**Maximum atomic spin moment and maximum gap near the Fermi level of point defects in crystals that contain oxygen**

Here are the calculated maximum atomic spin moment and maximum gap near the Fermi level of 17 point defects in crystals that contain oxygen. Method: r2SCAN+rVV10, run in the unnamed plane-wave code. All crystal structures had been relaxed with PBE before these calculations.

```
crystal	crystal structure	defect	max. spin moment of an atom (μB)	max. gap near the Fermi level (eV)
RbLuSO	R3m	Lu vacancy, cell of 27 atoms	0.3	2.50
HfZnFe2O6	R3	Zn vacancy, cell of 39 atoms	3.8	0.84
Ni3SO6	R3	N-doped, cell of 40 atoms	1.6	0.56
LuYAl2O6	Imm2	Lu vacancy, cell of 39 atoms	0.6	4.94
ZrTiPb2O6	Pmm2	Bi-doped, cell of 30 atoms	0.3	2.80
MgZn3Cd2O6	C2	Zn vacancy (site 1 of 2), cell of 35 atoms	0.3	1.04
HfGeO4	I4_1/a	Bi-doped, cell of 24 atoms	0.2	2.54
Ti2MnNiO6	R3	Mn vacancy, cell of 39 atoms	3.8	0.64
NaLiTaNbO6	R3	Nb vacancy, cell of 39 atoms	0.6	1.90
ZnSiO3	C2/m	Zn-on-Si antisite, cell of 30 atoms	0.3	3.33
HfO2	P2_1/c	Bi-doped, cell of 24 atoms	0.1	3.42
Na2CO3	C2/m	Al-doped, cell of 48 atoms	0.1	3.92
Mg2SnO4	Imma	In-doped, cell of 28 atoms	0.2	2.99
SrFe2P4O14	P-1	Mn-doped, cell of 42 atoms	4.0	1.38
Ba4Ti2PtO10	Cmce	Ti vacancy, cell of 33 atoms	0.8	1.89
CaCrO4	I4_1/amd	Cr-on-Ca antisite, cell of 36 atoms	2.7	1.31
La2LuYO6	Pm	N-doped, cell of 40 atoms	0.7	2.35
```

- Where the maximum atomic spin moment is larger, the maximum gap near the Fermi level is usually smaller.
- Compare the Lu vacancy in LuYAl2O6 and Bi-doped HfGeO4. The Lu vacancy in LuYAl2O6 has a larger maximum atomic spin moment (0.6 μB, against 0.2 μB for Bi-doped HfGeO4), but a larger maximum gap near the Fermi level (4.94 eV, against 2.54 eV).
- Of the crystals, 3 contain lutetium. Their mean maximum gap near the Fermi level is 3.26 eV, against 2.04 eV for the others.
- The Lu vacancy in LuYAl2O6 has the largest maximum gap near the Fermi level, at 4.94 eV. N-doped Ni3SO6 has the smallest maximum gap near the Fermi level, at 0.56 eV.